Calculations with PBEsol in CP2K gave the minimum direct gaps shown below for 9 crystals that contain bismuth. Structures: relaxed in advance with r2SCAN, not with the method used for these values. Mean atomic mass is derived from the formula, not from the calculations.

| crystal | minimum direct gap (eV) | mean atomic mass (u) |
|---|---|---|
| Ca2NbBiO6 (Amm2) | 3.14 | 47.80 |
| Li7BiO6 (R3) | 2.27 | 25.25 |
| NaHfTiBiO6 (F-43m) | 1.14 | 55.43 |
| SrBiO3 (P2_1/c) | 1.15 | 68.92 |
| TaPb2BiO6 (Amm2) | 1.86 | 90.03 |
| NaTi2BiO6 (Fm-3m) | 1.53 | 42.37 |
| Sr2NbBiO6 (Amm2) | 3.36 | 57.31 |
| SiBi12O20 (I23) | 2.66 | 86.54 |
| LaAl2BiO6 (P-3m1) | 2.41 | 49.78 |

In this table, the minimum direct gap and the mean atomic mass show no clear relation. The minimum direct gap is largest for Sr2NbBiO6, at 3.36 eV, and smallest for NaHfTiBiO6, at 1.14 eV.